Calculations with RPBE+U, carried out in VASP, gave the maximum atomic spin moment and band gap of 6 crystals of three elements shown in the table. Prior to these calculations, the structures were relaxed with PBEsol. The values of mean atomic mass were taken from the formulas and were not part of the computed results.

| crystal | structure | mean atomic mass (u) | max. spin moment of an atom (μB) | band gap (eV) |
|---|---|---|---|---|
| LiGdSe2 | R-3m | 80.5 | 6.857 | 1.18 |
| MnSnO3 | R3c | 44.3 | 4.595 | 0.75 |
| CrSnO3 | R3c | 43.7 | 2.832 | 0.00 |
| VBO3 | R-3c | 21.9 | 1.932 | 1.94 |
| HfVO4 | I-4m2 | 48.9 | 1.187 | 0.00 |
| TiBO3 | R-3c | 21.3 | 0.936 | 0.00 |

With 6.857 μB, LiGdSe2 showed the largest maximum atomic spin moment of all entries. At the other end, the maximum atomic spin moment of TiBO3 was 0.936 μB. In most cases, a larger maximum atomic spin moment was accompanied by a higher mean atomic mass. For CrSnO3 and HfVO4, the relation was reversed: CrSnO3 had the larger maximum atomic spin moment (2.832 μB, compared with 1.187 μB), yet its mean atomic mass (43.7 u) was lower than that of HfVO4 (48.9 u).